For this table we calculated the density of states at the Fermi level, mean nearest-neighbour distance and density of 8 crystals of space group P3m1 that contain carbon, using PBE as implemented in CP2K. Keep in mind that the mean atomic mass comes from the chemical formula, not from the calculations.

| crystal | DOS at the Fermi level (states/eV per atom) | mean nearest-neighbour distance (Å) | density (g/cm³) | mean atomic mass (u) |
|---|---|---|---|---|
| Si2Sn3C3 | 0.19 | 2.081 | 5.5 | 56.0 |
| Si3C | 0.21 | 2.031 | 2.7 | 24.1 |
| WMoC2 | 0.30 | 1.982 | 10.0 | 76.0 |
| TaW2MoCN3 | 0.31 | 2.171 | 13.9 | 87.3 |
| Zr2HfCN2 | 0.31 | 2.295 | 9.0 | 66.8 |
| TaCr2MoCN3 | 0.40 | 2.086 | 9.6 | 54.4 |
| Ta2GeC | 0.49 | 2.185 | 10.8 | 111.6 |
| TaWC2 | 0.59 | 2.034 | 12.1 | 97.2 |

Looking at density of states at the Fermi level and density side by side, most crystals with a higher density of states at the Fermi level also show a higher density. The trend does not hold for Ta2GeC and TaW2MoCN3. Ta2GeC has a higher density of states at the Fermi level than TaW2MoCN3 (0.49 states/eV per atom and 0.31 states/eV per atom). Its density of 10.8 g/cm³ is still lower than the 13.9 g/cm³ of TaW2MoCN3. Grouping the rows helps here: the crystals that contain tantalum, 4 in all, have a mean density of states at the Fermi level of 0.45 states/eV per atom, and the others have a mean of 0.25 states/eV per atom. The highest density of states at the Fermi level in this set belongs to TaWC2 (0.59 states/eV per atom). The lowest belongs to Si2Sn3C3 (0.19 states/eV per atom).